### Mean nearest-neighbour distance, elastic constant C12 and shear modulus of crystals with the rock-salt structure

This table summarises the mean nearest-neighbour distance, elastic constant C12 and shear modulus of 10 crystals with the rock-salt structure. The values are not measured but were calculated with r2SCAN+SOC in the unnamed plane-wave code. Unlike the other quantities, the mean atomic mass is not calculated but derived from the chemical formula.

\begin{tabular}{lrrrr}
\hline
crystal & mean nearest-neighbour distance (Å) & mean atomic mass (u) & C12 (GPa) & shear modulus (GPa) \\
\hline
SnTe & 3.184 & 123 & 3.7 & 29.9 \\
SnSe & 3.007 & 99 & 12.1 & 32.0 \\
SnS & 2.902 & 75 & 16.3 & 33.5 \\
InSb & 3.046 & 118 & 24.4 & 21.6 \\
InAs & 2.841 & 95 & 34.4 & 33.3 \\
InP & 2.746 & 73 & 45.8 & 43.1 \\
HfN & 2.262 & 96 & 118.7 & 165.2 \\
NbC & 2.241 & 52 & 130.9 & 209.7 \\
InN & 2.327 & 64 & 132.3 & 109.6 \\
NbN & 2.206 & 53 & 148.2 & 127.5 \\
\hline
\end{tabular}

The elastic constant C12 is highest for NbN, at 148.2 GPa, and lowest for SnTe, at 3.7 GPa. Crystals with a higher elastic constant C12 tend, on the whole, to have a smaller mean nearest-neighbour distance. One departure concerns InSb and SnSe. With an elastic constant C12 of 24.4 GPa, InSb exceeds SnSe (12.1 GPa), while its mean nearest-neighbour distance, at 3.046 Å, is larger than that of SnSe, at 3.007 Å. The series InN 132.3 GPa, InP 45.8 GPa, InAs 34.4 GPa, InSb 24.4 GPa, in which one element descends its group, shows an elastic constant C12 that decreases throughout.